## Calculated elastic constant C12, formation energy and Young's modulus of crystals of four elements

The table collects calculated elastic constant C12, formation energy and Young's modulus for 8 crystals of four elements. The method was PET-MAD-S 1.6, and the program UPET. The mean atomic mass needs no calculation of this kind, since it follows from the formula alone.

| crystal | mean atomic mass (u) | C12 (GPa) | formation energy (eV/atom) | Young's modulus (GPa) |
|---|---|---|---|---|
| Cs2NaLaCl6 (Fm-3m) | 64.0 | 9.06 | −2.489 | 26 |
| Zr10AlGaSb6 (P-31m) | 96.6 | 63.21 | −0.840 | 148 |
| NbVSiC (R3m) | 46.0 | 114.20 | −0.492 | 239 |
| Sr2Ag2PbAs (P-6m2) | 112.2 | 50.60 | −0.662 | 60 |
| MgCu2SeS2 (I-4m2) | 49.1 | 48.21 | −0.655 | 48 |
| HfTi3P3C (R3m) | 53.4 | 98.07 | −1.134 | 236 |
| TaW2MoN4 (P3m1) | 87.6 | 195.14 | −0.527 | 431 |
| Ba2Hf2H3N3 (P-4m2) | 67.7 | 72.46 | −1.114 | 165 |

No crystal in the table exceeds TaW2MoN4 in Young's modulus, which reaches 431 GPa there, and none falls below Cs2NaLaCl6, at 26 GPa. Ranking the crystals by Young's modulus or by elastic constant C12 gives precisely the same sequence.